This entry collects 9 films with (100) faces. For each one I list the density of states near the Fermi level and work function, calculated in VASP at the r2SCAN+rVV10 level. The crystal structures had been relaxed with PBEsol before these calculations.

\begin{tabular}{lrrrr}
\hline
crystal & crystal structure & film & DOS within 0.2 eV of the Fermi level (states/eV per atom) & work function (eV) \\
\hline
TiSi(100) & – & 7 Å, Ti at the surface & 0.6 & 4.0 \\
LaIrSi3(100) & I4mm & 4.3 Å & 0.6 & 4.2 \\
Ga13W6Ge2(100) & – & 14 Å, Ge at the surface & 0.5 & 4.6 \\
NbNi3(100) & Pmmn & 6.3 Å & 0.5 & 4.8 \\
Ga5W2(100) & P4/mbm & 9.1 Å & 0.4 & 4.6 \\
NiSi(100) & Pnma & 10.2 Å & 0.4 & 5.0 \\
InAu2Sb(100) & Pmmn & 6.6 Å & 0.3 & 4.7 \\
Cu2As(100) & P4/nmm & 9.4 Å & 0.3 & 5.0 \\
Pd2SiGe(100) & P2\_1 & 9.8 Å & 0.3 & 4.7 \\
\hline
\end{tabular}

The work function and the density of states near the Fermi level tend to move in opposite directions in this table, although a few rows break the pattern. Compare NiSi(100) and InAu2Sb(100). The work function of NiSi(100) is larger (5.0 eV against 4.7 eV), and still its density of states near the Fermi level is higher (0.4 states/eV per atom against 0.3 states/eV per atom). The same kind of break shows up for NbNi3(100) and Ga5W2(100). With 4.8 eV, NbNi3(100) has a larger work function than Ga5W2(100) with 4.6 eV, but NbNi3(100) ends up with the higher density of states near the Fermi level, 0.5 states/eV per atom versus 0.4 states/eV per atom.